Below are defect formation energy and maximum gap near the Fermi level of 10 point defects in crystals that contain gallium. All values come from PBEsol calculations run in Quantum ESPRESSO 7.5.

```
crystal,crystal structure,defect,defect formation energy (eV),max. gap near the Fermi level (eV)
Ga3InP4,R3m,"Ga-on-P antisite (site 3 of 4), cell of 32 atoms",2.2,0.35
GaInN2,Cm,"N interstitial, cell of 37 atoms",3.2,0.46
AlGaIn4As2P4,C222,"As-on-P antisite, cell of 24 atoms",0.1,0.58
AlGa3P4,P-43m,"P vacancy, cell of 31 atoms",3.7,0.87
AlGa2As2P,I-4m2,"Al vacancy, cell of 29 atoms",3.7,1.02
GaIn3O6,R3,"In-on-Ga antisite, cell of 40 atoms",0.7,1.37
Ga2CdO4,spinel,"H interstitial, cell of 29 atoms",1.4,1.57
GaInO3,P6_3/mmc,"In vacancy, cell of 29 atoms",9.1,1.60
ScGa2InO6,R3,"Sc-on-In antisite, cell of 40 atoms",-4.9,3.14
Al3GaB2N6,Cm,"Ga-on-B antisite (site 1 of 2), cell of 36 atoms",0.8,3.81
```

The defect formation energy and the maximum gap near the Fermi level show no clear relation in this table. The Ga-on-B antisite in Al3GaB2N6 has the largest maximum gap near the Fermi level (3.81 eV), the Ga-on-P antisite in Ga3InP4 the smallest (0.35 eV). The 4 crystals that contain phosphorus have a mean maximum gap near the Fermi level of 0.70 eV. The others average 1.99 eV. All defects are taken as neutral. Energies refer to exchange of atoms with the pure elements.